**Computed density and maximum zone-centre phonon frequency without LO shift of selected crystals of space group Amm2 that contain oxygen**

In the table, calculated values of the density and maximum zone-centre phonon frequency without LO shift are given for 12 crystals of space group Amm2 that contain oxygen. The calculations were performed with MACE at the MACE-MPA-0 level. The mean atomic mass was determined from the formula of each crystal, not from the calculations.

| crystal | density (g/cm³) | max. phonon at Γ, no LO shift (cm⁻¹) | mean atomic mass (u) |
|---|---|---|---|
| MgCd2PbO4 | 6.12 | 471.19 | 65.04 |
| MgHg3O4 | 8.22 | 501.50 | 86.26 |
| Zr2TlSbO6 | 6.64 | 688.88 | 60.46 |
| BaZr2SnO6 | 5.79 | 693.28 | 53.45 |
| Ba3SrTi2O8 | 5.59 | 703.80 | 51.67 |
| La2TiFeO6 | 3.81 | 717.89 | 47.75 |
| CaHf2PbO6 | 8.34 | 748.36 | 70.03 |
| K4BiAsO5 | 3.49 | 751.09 | 47.30 |
| Sr2ScNbO6 | 4.87 | 764.06 | 40.91 |
| NaLaZr2O6 | 5.01 | 774.97 | 44.03 |
| HfWO5 | 7.15 | 833.21 | 63.19 |
| ZrSiGe2O6 | 4.46 | 846.70 | 36.06 |

Of all entries, CaHf2PbO6 has the highest density and K4BiAsO5 the lowest, with 8.34 g/cm³ and 3.49 g/cm³ respectively. A tendency is observed for the mean atomic mass to be higher where the density is higher. Sr2ScNbO6 goes against this: its density is higher than that of La2TiFeO6 (4.87 g/cm³ against 3.81 g/cm³), yet its mean atomic mass is lower (40.91 u against 47.75 u). Heavier atoms and a lower density are both found for La2TiFeO6 relative to Sr2ScNbO6. The explanation lies in the room the atoms take up: a volume per atom of 20.8 Å³ is obtained for La2TiFeO6, compared with 14.0 Å³ for Sr2ScNbO6. With density given by mean atomic mass over volume per atom, the volume difference determines the order.